Listed here are 12 crystals of space group R-3m that contain oxygen together with their shear modulus and volume per atom, as calculated in MACE 0.3.16 at the MACE-MPA-0 level.

```
crystal      shear modulus (GPa)  volume per atom (Å³)
RbLi6BiO6                  52.74                  11.5
La4ZrHf3O14                86.40                  14.4
InAuO2                     37.25                  15.6
Zr2HfNb2O10                89.78                  11.0
Ti3NO3                     48.99                  11.0
HfNbO4                     94.45                  10.8
CsPd2O3                    18.76                  19.4
Ba2HfNbO6                  82.21                  14.6
CdNiO2                     80.94                  11.4
NaCu3O2                     6.14                  14.8
Al2CdSO3                   44.93                  12.5
AuSbO2                     15.24                  17.7
```

CsPd2O3 has the largest volume per atom in the table, at 19.4 Å³, while HfNbO4 has the smallest, at 10.8 Å³. The volume per atom and the shear modulus tend to move in opposite directions across the table. La4ZrHf3O14 and Ti3NO3 run against this trend. The shear modulus of La4ZrHf3O14 is higher (86.40 GPa versus 48.99 GPa), while its volume per atom is larger (14.4 Å³ versus 11.0 Å³).